For 15 films with (11-20) faces, the mean nearest-neighbour distance, density of states near the Fermi level and band gap given below were calculated with PBEsol using VASP 6.6.1.

| crystal | crystal structure | film | mean nearest-neighbour distance (Å) | DOS within 0.2 eV of the Fermi level (states/eV per atom) | band gap (eV) |
|---|---|---|---|---|---|
| LiNiSO(11-20) | R3m | 4.6 Å | 1.93 | 0.66 | 0.0 |
| TaMoN2(11-20) | P3m1 | 6.1 Å | 1.95 | 0.38 | 0.0 |
| TiN(11-20) | – | 7 Å, Ti at the surface | 2.01 | 0.62 | 0.0 |
| ZrVC2(11-20) | R-3m | 7.8 Å | 2.06 | 0.37 | 0.0 |
| HfN(11-20) | wurtzite | 8.6 Å | 2.06 | 0.35 | 0.0 |
| ZrHfN2(11-20) | P-6m2 | 6.3 Å | 2.13 | 0.58 | 0.0 |
| FeNi(11-20) | WC type | 6.2 Å | 2.41 | 1.05 | 0.0 |
| TaNbP2(11-20) | P-6m2 | 6.6 Å | 2.46 | 0.59 | 0.0 |
| NiPtRu2(11-20) | P3m1 | 5.4 Å | 2.48 | 1.58 | 0.0 |
| RuRe(11-20) | R-3m | 6.8 Å | 2.56 | 1.00 | 0.0 |
| CuPt(11-20) | R-3m | 9.5 Å | 2.58 | 0.59 | 0.0 |
| IrRu(11-20) | WC type | 9.5 Å | 2.59 | 1.37 | 0.0 |
| GaInBiSb(11-20) | R3m | 6.8 Å | 2.74 | 0.13 | 0.0 |
| Ag6Au(11-20) | R-3 | 11.4 Å | 2.80 | 0.28 | 0.0 |
| BaLu2Zr(11-20) | P-6m2 | 6.9 Å | 3.20 | 1.44 | 0.0 |

No consistent trend connects the mean nearest-neighbour distance with the density of states near the Fermi level in this table. The mean nearest-neighbour distance is largest for BaLu2Zr(11-20), with 3.20 Å, and smallest for LiNiSO(11-20), with 1.93 Å. The mean nearest-neighbour distance hardly distinguishes TaNbP2(11-20) from NiPtRu2(11-20), at 2.46 Å and 2.48 Å, whereas the density of states near the Fermi level differs clearly: 0.59 states/eV per atom against 1.58 states/eV per atom.